# Computed density and effective electron mass for crystals of space group R3m

Here are the density and effective electron mass of 13 crystals of space group R3m, as obtained from PBE calculations with VASP.

| crystal | density (g/cm³) | electron mass (mₑ) |
|---|---|---|
| Zr2Co2BiSb | 9.0 | 1.713 |
| Cs4PbTeC | 3.6 | 1.591 |
| TiZnSeC | 4.7 | 0.882 |
| ZrC | 5.2 | 0.447 |
| Cs2SnI3Cl3 | 3.7 | 0.389 |
| Al2O3 | 3.6 | 0.353 |
| AlAgO2 | 6.2 | 0.313 |
| Mg4Te2SeS | 3.3 | 0.210 |
| TaAu3Se3S | 7.6 | 0.186 |
| Mg3Cd4Se5S2 | 4.2 | 0.135 |
| Zn3Cd2SeS4 | 4.5 | 0.133 |
| Al6GaAs6P | 3.6 | 0.113 |
| AlGa3In3P7 | 4.1 | 0.082 |

There is no clear trend between the density and the effective electron mass here. The effective electron mass ranges from 0.082 mₑ for AlGa3In3P7 up to 1.713 mₑ for Zr2Co2BiSb.